# Crystals that contain silicon: effective electron mass and band gap

For 6 crystals that contain silicon, the table gives the effective electron mass and band gap, as calculated with revPBE in VASP 6.6.1. Structural relaxation was done separately, with PBE. No calculation is needed for the mean atomic mass, which follows from the formula.

```
crystal	structure	mean atomic mass (u)	electron mass (mₑ)	band gap (eV)
SiCO4	P2_1	17.35	0.59	6.577
Si3N4	P6_3/m	20.04	0.51	4.299
SnSiO4	P2_1	35.13	0.64	3.088
SiGe3O8	P3m1	31.16	0.38	2.942
SiC3O8	P3m1	16.01	0.79	2.132
SiSn3O8	P3m1	42.68	0.36	1.831
```

Of all entries, SiC3O8 has the largest effective electron mass and SiSn3O8 the smallest: 0.79 mₑ and 0.36 mₑ. In most cases, the crystal with the larger effective electron mass has the lower mean atomic mass. An exception: the effective electron mass of SnSiO4 is larger than that of Si3N4 (0.64 mₑ against 0.51 mₑ), but its mean atomic mass is higher (35.13 u against 20.04 u). Measured band gaps are usually larger than those calculated with revPBE.